The lattice parameter c and volume per atom shown here for 8 crystals of space group R3m that contain bromine were obtained by calculation, with SevenNet-l3i5+D3(BJ) as the method and SevenNet 0.13.0 as the program. The mean atomic mass in the table is taken from the formula rather than from the calculations.

```
crystal      c (Å)  volume per atom (Å³)  mean atomic mass (u)
K2SI3Br3   18.2660                33.735                 81.19
CsKSI3Br3  19.2132                36.134                 91.61
Cs2SI3Br3  19.2413                38.447                102.03
RbLiBrF    19.7974                21.748                 47.83
Mg2PBr     20.5646                25.976                 39.87
Cd2AsBr    21.2770                30.631                 94.91
RbLiBrCl   21.7530                26.447                 51.94
Zr2BrN2Cl  28.2988                18.036                 54.30
```

As a rule, though not a strict one, the crystals with a larger lattice parameter c are those with a smaller volume per atom. The tendency does not always hold. For Cs2SI3Br3 the lattice parameter c is 19.2413 Å, for K2SI3Br3 it is 18.2660 Å. The volume per atom of Cs2SI3Br3 is 38.447 Å³, which is larger than the 33.735 Å³ of K2SI3Br3. No crystal in the table exceeds Zr2BrN2Cl in lattice parameter c, which reaches 28.2988 Å there, and none falls below K2SI3Br3, at 18.2660 Å.